For 13 crystals of two elements, the mean nearest-neighbour distances were calculated with PET-OMAD-S. The calculations were done in UPET. The table shows the results. Unlike the other values, the mean atomic mass is not a result of the calculations. It is taken from the formula.

<table>
<tr><th>crystal</th><th>mean nearest-neighbour distance (Å)</th><th>mean atomic mass (u)</th></tr>
<tr><td>AlIn (rock salt)</td><td>2.8568</td><td>71</td></tr>
<tr><td>SiC (P-3m1)</td><td>1.8129</td><td>20</td></tr>
<tr><td>Al2Cu (I4_1/amd)</td><td>2.5678</td><td>39</td></tr>
<tr><td>InCu3 (P-3m1)</td><td>2.5652</td><td>76</td></tr>
<tr><td>Nb3Ga (Pm-3n)</td><td>2.6366</td><td>87</td></tr>
<tr><td>Si7Ge (P-4m2)</td><td>2.3587</td><td>34</td></tr>
<tr><td>LaCu5 (P6/mmm)</td><td>2.5760</td><td>76</td></tr>
<tr><td>ZrAl3 (I4/mmm)</td><td>2.8196</td><td>43</td></tr>
<tr><td>SiGe (Pmna)</td><td>2.3775</td><td>50</td></tr>
<tr><td>In2Te5 (I4/m)</td><td>2.8584</td><td>124</td></tr>
<tr><td>AlPt (P2_13)</td><td>2.5946</td><td>111</td></tr>
<tr><td>NiAg3 (Cu3Au type)</td><td>2.7703</td><td>96</td></tr>
<tr><td>Al2Pd (antifluorite)</td><td>2.5503</td><td>53</td></tr>
</table>

The largest mean nearest-neighbour distance in the table belongs to In2Te5 (2.8584 Å). The smallest mean nearest-neighbour distance belongs to SiC (1.8129 Å). When the mean atomic mass is higher, the mean nearest-neighbour distance is usually larger too. One exception can be seen when InCu3 is compared with ZrAl3. InCu3 has the higher mean atomic mass, 76 u against 43 u. But its mean nearest-neighbour distance is smaller, 2.5652 Å against 2.8196 Å.